# Films with (11-20) faces: electron affinity and ionisation energy

This table covers 8 films with (11-20) faces. For each of them it gives the electron affinity and ionisation energy. The values come from HSE06@PBE calculations run in GPAW 26.7.0. Structures were not relaxed in this step. They had been relaxed beforehand with PBEsol.

```
crystal           crystal structure   film  electron affinity (eV)  ionisation energy (eV)
Li2NbBiO6(11-20)                R-3  7.8 Å                   5.796                    8.35
Al3AsP2(11-20)                 P3m1  9.8 Å                   4.442                    6.01
GeTe(11-20)                     R3m  6.2 Å                   4.106                    4.90
MgZnO2(11-20)                  R-3m  7.5 Å                   3.427                    6.05
MgZnSe2(11-20)                  R3m  8.2 Å                   3.385                    6.63
ZnTe(11-20)                wurtzite  8.5 Å                   2.854                    5.82
YAlO3(11-20)                   P3m1  8.3 Å                   1.585                    5.93
BeO(11-20)                 wurtzite  8.1 Å                   1.058                    8.67
```

No crystal in the table exceeds the ionisation energy of BeO(11-20), which is 8.67 eV. None falls below that of GeTe(11-20), which is 4.90 eV. The ionisation energies and the electron affinities of these crystals appear unrelated. Compare Al3AsP2(11-20) with YAlO3(11-20). Their ionisation energies nearly match, 6.01 eV against 5.93 eV. Their electron affinities, 4.442 eV and 1.585 eV, are clearly apart.